Calculation of mean nearest-neighbour distance, Poisson's ratio and bulk modulus for crystals that contain tantalum

For 11 crystals that contain tantalum, the mean nearest-neighbour distance, Poisson's ratio and bulk modulus were calculated with Quantum ESPRESSO at the PBEsol level. The results are given in the table.

| crystal | structure | mean nearest-neighbour distance (Å) | Poisson's ratio | bulk modulus (GPa) |
|---|---|---|---|---|
| TaN | NiAs type | 2.2202 | 0.240 | 365.7 |
| TaV2N3 | R32 | 2.0867 | 0.211 | 356.1 |
| TaWN | P4/nmm | 2.1737 | 0.267 | 346.4 |
| TaW | Fd-3m | 2.7752 | 0.352 | 266.6 |
| TaNbRuW | F-43m | 2.7386 | 0.302 | 264.9 |
| TaMo | Cmmm | 2.7336 | 0.343 | 245.2 |
| TaNi2 | I4/mmm | 2.5683 | 0.346 | 237.8 |
| TaAl2B6 | R-3m | 1.9489 | 0.238 | 228.5 |
| TaNbP2 | Pc | 2.5138 | 0.256 | 210.9 |
| TaIrSn | half-Heusler | 2.6684 | 0.323 | 199.7 |
| NaLiTa2O6 | R3 | 1.9918 | 0.227 | 122.5 |

No clear relation between the bulk modulus and the mean nearest-neighbour distance is apparent in this table. The extremes of the bulk modulus are given by TaN with 365.7 GPa at the upper end and by NaLiTa2O6 with 122.5 GPa at the lower end.